Here we look at 13 crystals that contain silicon. For each one, the table gives the mean nearest-neighbour distance, band gap and formation energy as calculated with PBE+D3(BJ) using VASP.

```
crystal,mean nearest-neighbour distance (Å),band gap (eV),formation energy (eV/atom)
ZnAu2SiH8 (P3m1),1.64,0.00,0.442
SiGeO4 (C2),1.69,3.84,-2.182
Si4PbC7 (P-6),1.70,0.23,0.558
HfWSi2O8 (C2/m),1.78,0.00,-2.559
SiC (wurtzite),1.88,2.26,-0.316
SiC (NiAs type),2.02,0.00,0.394
MgSiI2O2 (Pmm2),2.18,0.00,-1.608
SiSe2 (P2_1/c),2.29,1.99,-0.400
ZnCu2SiSe4 (P-3m1),2.32,0.00,-0.013
Ni2Ir3Si3Ge2 (Cmmm),2.41,0.00,-0.343
Ni2Pt3Si3Ge2 (Cmmm),2.42,0.00,-0.305
Ta2SiS2 (R-3m),2.50,0.00,-0.652
Hf2SiGeTe8 (Cm),2.72,0.17,-0.446
```

The highest formation energy belongs to Si4PbC7, at 0.558 eV/atom. At the other end sits HfWSi2O8, whose formation energy of -2.559 eV/atom is the lowest in the table. Next, look at mean nearest-neighbour distance against formation energy. Here the values do not follow any clear pattern. If we average separately, the 3 crystals that contain oxygen reach a mean formation energy of -2.116 eV/atom, and the rest reach -0.108 eV/atom. Two crystals, SiGeO4 and Si4PbC7, have nearly equal mean nearest-neighbour distance (1.69 Å, 1.70 Å). Their formation energy, on the other hand, is clearly different: -2.182 eV/atom compared with 0.558 eV/atom.